Calculated band gaps of crystals that contain chlorine

For 9 crystals that contain chlorine, the band gaps were calculated with r2SCAN+D4 using VASP. The results are given in the table below. The geometries used here were taken from earlier relaxations with PBEsol. Unlike the other columns, the mean atomic mass was derived from the chemical formula rather than from the calculations.

```
crystal	band gap (eV)	mean atomic mass (u)
La6In8ICl (I4/m)	0.000	119.6
AuCl (wurtzite)	0.318	116.2
La2I2NCl (P-4m2)	1.389	96.8
Ba2IClF2 (P4mm)	4.950	79.2
AgCl (wurtzite)	1.551	71.7
Ba4ICl3F4 (I4mm)	5.191	71.5
CsHClF (Ima2)	5.914	47.1
RbClO4 (P4_2/nmc)	6.287	30.8
KClO4 (P4_2/nmc)	6.253	23.1
```

The band gap tended to be smaller where the mean atomic mass was higher, with some exceptions. Compared with AgCl, Ba2IClF2 had a higher mean atomic mass (79.2 u against 71.7 u) but a larger band gap (4.950 eV against 1.551 eV), contrary to the trend.

These results do not indicate whether every crystal can be made. Some of the structures exist only as theoretical proposals.